### Minimum direct gaps computed for crystals that contain iodine

We calculated the minimum direct gaps of 7 crystals that contain iodine with G0W0@PBE, using ABINIT. The results are listed below. The crystal structures were relaxed with rev-vdW-DF2 before these calculations. The mean atomic mass was obtained from the formula and is not an output of the runs.

\begin{tabular}{lrr}
\hline
crystal & mean atomic mass (u) & minimum direct gap (eV) \\
\hline
ZrI4 (P-43m) & 119.76 & 4.45 \\
InI (Cmcm) & 120.86 & 1.85 \\
PbIBr (P3m1) & 138.00 & 3.39 \\
HgI2 (P4\_2/nmc) & 151.46 & 1.88 \\
PbI2 (Cmce) & 153.67 & 3.15 \\
PbI2 (CdI2 type) & 153.67 & 3.07 \\
PbI2 (P6\_3mc) & 153.67 & 3.11 \\
\hline
\end{tabular}

No clear trend links the mean atomic mass to the minimum direct gap across these crystals. The minimum direct gap is largest for ZrI4, at 4.45 eV, and smallest for InI, at 1.85 eV.